Calculated density, band gap and maximum atomic spin moment of crystals that contain oxygen

For 12 crystals that contain oxygen, we calculated density, band gap and maximum atomic spin moment with PBE in VASP 6.6.1. The results are in the table. Mean atomic masses come from the formulas, not from the calculations.

\begin{tabular}{lrrrr}
\hline
crystal & density (g/cm³) & band gap (eV) & mean atomic mass (u) & max. spin moment of an atom (μB) \\
\hline
La2ScTiO6 (R-3) & 5.94 & 0.000 & 46.66 & 0.67 \\
Zn5CuO6 (P31m) & 5.45 & 0.000 & 40.54 & 0.56 \\
NaCoO2 (C2/m) & 4.47 & 0.000 & 28.48 & 1.62 \\
NdNiO3 (cubic perovskite) & 7.66 & 0.000 & 50.19 & 2.86 \\
TaMoO4 (Cmmm) & 7.84 & 0.000 & 56.82 & 2.23 \\
La4AlFe3O12 (Im-3m) & 6.81 & 0.000 & 47.11 & 2.71 \\
FeRuBi2O6 (Cm) & 8.22 & 0.000 & 67.09 & 3.74 \\
Sr2Fe2S2OF2 (I4/mmm) & 4.53 & 0.000 & 45.01 & 3.39 \\
LuMnCoO4 (R3m) & 6.89 & 0.000 & 50.41 & 3.62 \\
LaCrO3 (cubic perovskite) & 6.70 & 0.325 & 47.78 & 2.64 \\
TiRuPb2O6 (P4/mmm) & 8.75 & 0.000 & 65.93 & 0.53 \\
LaRuBi2O6 (R3) & 8.09 & 0.000 & 75.39 & 0.77 \\
\hline
\end{tabular}

TiRuPb2O6 has the highest density, at 8.75 g/cm³. NaCoO2 has the lowest density, at 4.47 g/cm³. In most cases, the crystal with the higher density also has the higher mean atomic mass. TiRuPb2O6 is an exception. Its density is higher than that of LaRuBi2O6 (8.75 g/cm³ against 8.09 g/cm³), but its mean atomic mass is lower (65.93 u against 75.39 u). The volume per atom of LaRuBi2O6 is 15.5 Å³, and that of TiRuPb2O6 is 12.5 Å³. This is why LaRuBi2O6 is less dense despite its heavier atoms. Density is mean atomic mass divided by volume per atom.

The band gaps here come from PBE. They are usually smaller than measured values. PBE usually gives volumes slightly larger than measured, so densities come out slightly too low.